### Calculated values of density and degree of spin polarisation near the Fermi level across crystals of two elements

This table collects the calculated density and degree of spin polarisation near the Fermi level of 6 crystals of two elements. VASP serves for all calculations, which use r2SCAN.

```
crystal    structure  density (g/cm³)  degree of spin polarisation (%)
CoCu4           R-3m              9.1                            33.88
GdS      zinc blende              5.3                            53.07
ScCo5         P6/mmm              7.3                            70.53
Ni7Cu          Fm-3m              9.3                            75.34
NdTe       rock salt              6.8                            86.26
DyAs       rock salt              8.0                            97.25
```

The highest degree of spin polarisation near the Fermi level belongs to DyAs (97.25 %) and the lowest degree of spin polarisation near the Fermi level to CoCu4 (33.88 %). No systematic connection between density and degree of spin polarisation near the Fermi level appears in these data.